The values below were calculated, not measured. They cover density and mean nearest-neighbour distance for 7 crystals that contain germanium and were obtained with PBEsol in GPAW.

| crystal | density (g/cm³) | mean nearest-neighbour distance (Å) |
|---|---|---|
| ZnCu2GeS4 (I-4) | 4.46 | 2.27 |
| Si3Ge3SnC (Pmm2) | 4.67 | 2.21 |
| Si5Ge5PbC (Cm) | 4.84 | 2.26 |
| Cu4SiGeTe6 (Cm) | 6.01 | 2.53 |
| CoGe (NiAs type) | 8.23 | 2.37 |
| Ni3PtGe4 (P4/mmm) | 10.29 | 2.56 |
| Ni4HgGe (P-6m2) | 11.18 | 2.41 |

The density ranged from 4.46 g/cm³ for ZnCu2GeS4 to 11.18 g/cm³ for Ni4HgGe. A tendency showed between density and mean nearest-neighbour distance: the two mostly rose together. The comparison of Si3Ge3SnC with ZnCu2GeS4 ran the other way. With 4.67 g/cm³ against 4.46 g/cm³, Si3Ge3SnC had the higher density, yet its mean nearest-neighbour distance of 2.21 Å was smaller than the 2.27 Å of ZnCu2GeS4. The 3 crystals that contain silicon had a mean density of 5.17 g/cm³, the others one of 8.54 g/cm³.